Calculated density and mean nearest-neighbour distance for crystals of three elements

For 18 crystals of three elements, I give the density and mean nearest-neighbour distance below. These are calculated values, obtained with WC as implemented in Quantum ESPRESSO. Unlike the other columns, the mean atomic mass follows from the formula alone.

```
crystal,density (g/cm³),mean atomic mass (u),mean nearest-neighbour distance (Å)
AlInPt6 (P4/mmm),17.769,164,2.74
CdHg3S4 (Pm-3m),8.619,105,2.73
Cd3HgS4 (Pm-3m),6.919,83,2.71
Cd2TeSe (P3m1),5.720,108,2.68
Li2BrCl (R-3m),2.961,32,2.60
TiCoBi (half-Heusler),9.922,105,2.58
CoAuAs2 (P-3m1),10.241,101,2.46
Ga3AsP2 (I-4m2),4.564,58,2.38
CaCdF4 (P4/mmm),4.787,38,2.34
KZnF3 (cubic perovskite),4.020,32,2.20
ScGaN2 (P4/mmm),5.650,36,2.18
TaVC2 (P4/mmm),10.555,64,2.15
ScInO3 (R-3),5.692,42,2.07
Ga2PN (Pmc2_1),4.994,46,2.07
LiTeH (Pmc2_1),3.356,45,2.06
AlInO2 (I4mm),4.810,43,1.98
LiBC (P6_3/mmc),2.172,10,1.84
ScBO3 (R-3c),3.465,21,1.53
```

Where the mean nearest-neighbour distance is larger, the mean atomic mass is usually higher too. Compare Li2BrCl with TaVC2: Li2BrCl has the larger mean nearest-neighbour distance (2.60 Å versus 2.15 Å), but a mean atomic mass (32 u) that is lower than that of TaVC2 (64 u). Of all entries, AlInPt6 shows the largest mean nearest-neighbour distance, 2.74 Å. At the other end is ScBO3, with 1.53 Å.